Crystals of space group Fm-3m that contain iodine: calculated density and lattice parameter a

For 6 crystals of space group Fm-3m that contain iodine, the density and lattice parameter a were calculated with WC. The program used was SIESTA. The table below shows the results. The mean atomic mass follows from the chemical formula alone, so it is not a calculated result.

```
crystal    density (g/cm³)  mean atomic mass (u)   a (Å)
Cs2PtI6                5.9                   136  11.092
Cs2SnI6                5.2                   127  11.378
Cs2PdI6                5.5                   126  11.123
Cs2LiSbI6              4.8                   116  11.700
Rb2PdI6                5.1                   115  11.027
Na2PdI6                4.8                   102  10.840
```

Crystals with a higher density mostly have a higher mean atomic mass as well. This is a tendency, not a strict rule. Compare Cs2PdI6 and Cs2SnI6. Cs2PdI6 has the higher density, 5.5 g/cm³ against 5.2 g/cm³. Its mean atomic mass, however, is lower: 126 u against 127 u. Why is Cs2SnI6 less dense than Cs2PdI6? Its atoms take up more room, with a volume per atom of 40.91 Å³ compared with 38.23 Å³. Since density is the mean atomic mass divided by the volume per atom, this outweighs the heavier atoms of Cs2SnI6.